Calculated values of change in volume per atom and distance to the site's neighbours across point defects in crystals that contain copper

We compute the change in volume per atom and distance to the site's neighbours of 12 point defects in crystals that contain copper with r2SCAN, using VASP, and collect the results in the table below.

| crystal | crystal structure | defect | change in volume (%) | mean distance to neighbours (Å) |
|---|---|---|---|---|
| Ga3CuAs2Te2 | P-4m2 | S-doped, cell of 32 atoms | 0.48 | 2.50 |
| Cu2ZnSnSe4 | I-4 | P-doped, cell of 32 atoms | -1.53 | 2.44 |
| Ba2YCu3O7 | Pmmm | 7.14% Cl | 14.08 | 2.30 |
| Cu | fcc | Nb-doped, cell of 27 atoms | 2.85 | 2.59 |
| MgCu2O3 | Pmmn | 16.7% N | -0.23 | 2.06 |
| InCuAgPt | Pmmm | 25% Zn | 0.46 | 2.84 |
| CuInS2 | I-42d | 25% Pt | 1.25 | 2.38 |
| Cu2HgGeS4 | I-42m | Ga-doped, cell of 32 atoms | -0.81 | 2.34 |
| MgCu4Sn | F-43m | Ga-doped, cell of 24 atoms | -0.19 | 2.93 |
| Al4Cu | I4/mmm | 25% Ge | 3.59 | 2.81 |
| NbCuWMo | F-43m | Co-doped, cell of 32 atoms | -0.19 | 2.69 |
| KCu4Se3 | P4/mmm | Cs-doped, cell of 32 atoms | 2.47 | 3.54 |

Across the table, the change in volume per atom gives no clear indication of the distance to the site's neighbours. With 3.54 Å, Cs-doped KCu4Se3 reaches the largest distance to the site's neighbours of the set. MgCu2O3 with 16.7% N marks the other end with 2.06 Å.